Crystals that contain boron: formation energy, density and mean nearest-neighbour distance

This table holds calculated values of the formation energy, density and mean nearest-neighbour distance for 12 crystals that contain boron, obtained with SevenNet-l3i5 in SevenNet. The mean atomic mass in the table is not a result of the calculations but follows from the formula.

```json
[
  {"crystal": "BP (WC type)", "formation energy (eV/atom)": 1.023, "density (g/cm³)": 3.2, "mean nearest-neighbour distance (Å)": 2.21, "mean atomic mass (u)": 20.9},
  {"crystal": "InBSbP (Pmm2)", "formation energy (eV/atom)": 0.041, "density (g/cm³)": 5.5, "mean nearest-neighbour distance (Å)": 2.20, "mean atomic mass (u)": 69.6},
  {"crystal": "AlAu2BSe4 (I-4)", "formation energy (eV/atom)": -0.191, "density (g/cm³)": 6.9, "mean nearest-neighbour distance (Å)": 2.28, "mean atomic mass (u)": 93.5},
  {"crystal": "MnFeB8 (P2/m)", "formation energy (eV/atom)": -0.256, "density (g/cm³)": 4.5, "mean nearest-neighbour distance (Å)": 1.77, "mean atomic mass (u)": 19.7},
  {"crystal": "Al3BAs4 (P-43m)", "formation energy (eV/atom)": -0.272, "density (g/cm³)": 3.9, "mean nearest-neighbour distance (Å)": 2.28, "mean atomic mass (u)": 48.9},
  {"crystal": "Co2B (Fddd)", "formation energy (eV/atom)": -0.276, "density (g/cm³)": 8.2, "mean nearest-neighbour distance (Å)": 2.11, "mean atomic mass (u)": 42.9},
  {"crystal": "MnFe2CoB2 (Cmm2)", "formation energy (eV/atom)": -0.347, "density (g/cm³)": 7.7, "mean nearest-neighbour distance (Å)": 2.13, "mean atomic mass (u)": 41.2},
  {"crystal": "CrFeCoMo3B4 (Pm)", "formation energy (eV/atom)": -0.408, "density (g/cm³)": 8.2, "mean nearest-neighbour distance (Å)": 2.08, "mean atomic mass (u)": 49.8},
  {"crystal": "MnCoB2 (Pmn2_1)", "formation energy (eV/atom)": -0.431, "density (g/cm³)": 7.0, "mean nearest-neighbour distance (Å)": 1.97, "mean atomic mass (u)": 33.9},
  {"crystal": "ScB3N4 (Cm)", "formation energy (eV/atom)": -1.023, "density (g/cm³)": 3.3, "mean nearest-neighbour distance (Å)": 1.55, "mean atomic mass (u)": 16.7},
  {"crystal": "Al5BN6 (R3)", "formation energy (eV/atom)": -1.276, "density (g/cm³)": 3.3, "mean nearest-neighbour distance (Å)": 1.77, "mean atomic mass (u)": 19.1},
  {"crystal": "La4B2NO4 (Cm)", "formation energy (eV/atom)": -2.301, "density (g/cm³)": 6.8, "mean nearest-neighbour distance (Å)": 1.93, "mean atomic mass (u)": 59.6}
]
```

The mean nearest-neighbour distance and the formation energy largely go together: a larger mean nearest-neighbour distance usually comes with a higher formation energy. CrFeCoMo3B4 and MnFeB8 go against this tendency: CrFeCoMo3B4 has the larger mean nearest-neighbour distance (2.08 Å against 1.77 Å), yet its formation energy is lower (-0.408 eV/atom against -0.256 eV/atom).